# Calculated values: outward shift of the neighbours and maximum shift of a host atom of point defects in crystals that contain sulfur

All values in the table were calculated with Stillinger-Weber in LAMMPS 22 Jul 2025 and give the outward shift of the neighbours and maximum shift of a host atom of 8 point defects in crystals that contain sulfur.

| crystal | crystal structure | defect | mean outward shift of neighbours (Å) | max. shift of a host atom (Å) |
|---|---|---|---|---|
| Zn3Hg2S5 | R3m | Hg-on-Zn antisite (site 3 of 3), cell of 30 atoms | 0.14 | 0.2 |
| Cd4SeS3 | P3m1 | Se-on-S antisite (site 2 of 3), cell of 32 atoms | 0.05 | 0.1 |
| Cd3SeS2 | Imm2 | S-on-Se antisite, cell of 30 atoms | -0.06 | 0.1 |
| Zn4TeSeS2 | Pm | Zn-on-Te antisite, cell of 32 atoms | -0.07 | 0.1 |
| Zn2TeS | R3m | S-on-Te antisite, cell of 28 atoms | -0.21 | 0.2 |
| ZnS | R3m | Zn vacancy (site 6 of 7), cell of 41 atoms | -0.32 | 0.3 |
| Zn2SeS | P3m1 | Zn vacancy (site 2 of 6), cell of 35 atoms | -0.33 | 0.3 |
| Hg2SeS | P3m1 | Hg vacancy (next to 1 S and 3 Se), cell of 35 atoms | -0.35 | 0.5 |

A larger maximum shift of a host atom mostly goes with a smaller outward shift of the neighbours. The Hg-on-Zn antisite in Zn3Hg2S5 runs against this tendency: its maximum shift of a host atom is larger than that of the Zn-on-Te antisite in Zn4TeSeS2 (0.2 Å vs. 0.1 Å), but its outward shift of the neighbours is larger (0.14 Å vs. -0.07 Å). The outward shift of the neighbours ranges from -0.35 Å for the Hg vacancy in Hg2SeS to 0.14 Å for the Hg-on-Zn antisite in Zn3Hg2S5.